This table gives the formation energy and volume per atom of 7 crystals of space group Cmcm. The figures were calculated, using PBE within VASP. The mean atomic mass in the table is not a calculated result. It follows directly from the chemical formula.

```
crystal       formation energy (eV/atom)  mean atomic mass (u)  volume per atom (Å³)
Cr3BiC                             0.282                  75.4                 14.44
NdCd10Co2                         -0.004                 106.6                 20.86
TbGa4Fe                           -0.386                  82.3                 17.47
HoNi2GeC                          -0.404                  73.4                 13.86
Pr2Ga7Ni3Si2                      -0.414                  71.6                 16.75
Sc2TiFe2Ge3                       -0.560                  58.4                 16.06
CdSeO4                            -0.857                  42.6                 15.25
```

As a general trend, a crystal with a higher formation energy tends to have a higher mean atomic mass too. Compare Cr3BiC with NdCd10Co2. The formation energy is 0.282 eV/atom for Cr3BiC and -0.004 eV/atom for NdCd10Co2, so Cr3BiC has the higher formation energy, but its mean atomic mass is lower: 75.4 u against 106.6 u. The formation energy ranges from -0.857 eV/atom for CdSeO4 up to 0.282 eV/atom for Cr3BiC.

Keep in mind that PBE usually overestimates volumes slightly and therefore underestimates densities slightly.